Computed band gap and effective electron mass for crystals that contain fluorine

The table lists 11 crystals that contain fluorine with their band gap and effective electron mass. All values were calculated with SCAN in VASP. Before these calculations, the structures had been relaxed with r2SCAN.

| crystal | band gap (eV) | electron mass (mₑ) |
|---|---|---|
| BaScGeF (P4/nmm) | 0.9 | 2.3 |
| K2SnF6 (Fm-3m) | 6.4 | 0.7 |
| Li2PbF6 (P321) | 4.0 | 1.0 |
| Sn2OF5 (C2/m) | 2.5 | 0.5 |
| Li2GeF6 (P321) | 7.4 | 0.8 |
| Cs2PdF6 (Fm-3m) | 2.9 | 3.2 |
| Zn2SnF6 (P-62m) | 3.2 | 0.5 |
| KBe2BO3F2 (R32) | 6.9 | 0.6 |
| K2TeOF4 (Cmcm) | 5.3 | 1.6 |
| K2SeOF4 (Cmcm) | 5.5 | 2.5 |
| Mg2SnF6 (P-62m) | 4.4 | 0.6 |

In this table, the band gap and the effective electron mass show no clear relation. Of all crystals in the table, Li2GeF6 has the largest band gap and BaScGeF the smallest.